The table holds calculated distance to the site's neighbours and change in volume per atom for 12 point defects in crystals that contain tellurium. All runs used PBEsol in VASP 6.6.1.

| crystal | crystal structure | defect | mean distance to neighbours (Å) | change in volume (%) |
|---|---|---|---|---|
| Pb2TeSe | R-3m | Li-doped, cell of 28 atoms | 3.0174 | -2.217 |
| TlBiTeSe | R3m | Sb-doped, cell of 28 atoms | 3.1681 | -1.852 |
| PdPtTe4 | P-3m1 | S-doped, cell of 24 atoms | 2.4803 | -1.491 |
| PdTe | NiAs type | S-doped, cell of 32 atoms | 2.6747 | -1.427 |
| CdSiTeC | P3m1 | B-doped, cell of 36 atoms | 1.4360 | -1.371 |
| KLiTe | P4/nmm | 12.5% Co, +1.5% biaxial strain in the (001) plane | 2.7140 | -0.944 |
| Hg2TeSe | R3m | Al-doped, cell of 28 atoms | 2.5874 | -0.765 |
| ZnHgTeSe | P3m1 | Sb-doped, cell of 36 atoms | 2.6647 | -0.529 |
| Cd3HgTe4 | R3m | Sb-doped, cell of 32 atoms | 2.7323 | -0.332 |
| Cd4Te3Se | Amm2 | 6.25% Ga | 2.7016 | -0.189 |
| ZnCu2GeTe4 | I-42m | Cd-doped, cell of 32 atoms | 2.7721 | 2.691 |
| ScCuTeO | Pmm2 | 25% Ca | 2.1803 | 3.898 |

There is no evident trend connecting the change in volume per atom with the distance to the site's neighbours in these data.